Films with (001) faces that contain aluminium: surface energy and mean nearest-neighbour distance

The table lists the calculated surface energy and mean nearest-neighbour distance of 13 films with (001) faces that contain aluminium, obtained with PET-OMAD-S in UPET.

```
crystal       crystal structure    film  surface energy (J/m²)  mean nearest-neighbour distance (Å)
AlGaO3(001)                C2/m  16.5 Å                  2.096                                 1.84
AlCo(001)                 P2_13  11.4 Å                  2.299                                 2.36
GaAlP2(001)                Pmmn  14.4 Å                  0.754                                 2.47
AlSiP3(001)                Pnma  12.1 Å                  0.769                                 2.24
LiAlO2(001)            P4_12_12   6.3 Å                  1.656                                 1.74
Al2Ga(001)                 Immm   4.3 Å                  1.043                                 2.84
TiAl2(001)             I4_1/amd   6.1 Å                  1.705                                 2.72
Al12Mo(001)                Im-3   7.6 Å                  1.254                                 2.67
Al(001)                     fcc   6.0 Å                  1.092                                 2.84
Al2Cu(001)                 C2/m   9.0 Å                  0.840                                 2.57
Al5Cd(001)                 P2/m   7.2 Å                  0.928                                 2.88
Al3Ag(001)                 C2/m   4.8 Å                  0.852                                 2.62
TiAl4Mo(001)               C2/m  18.1 Å                  1.759                                 2.63
```

The mean nearest-neighbour distance of these crystals shows no clear dependence on their surface energy.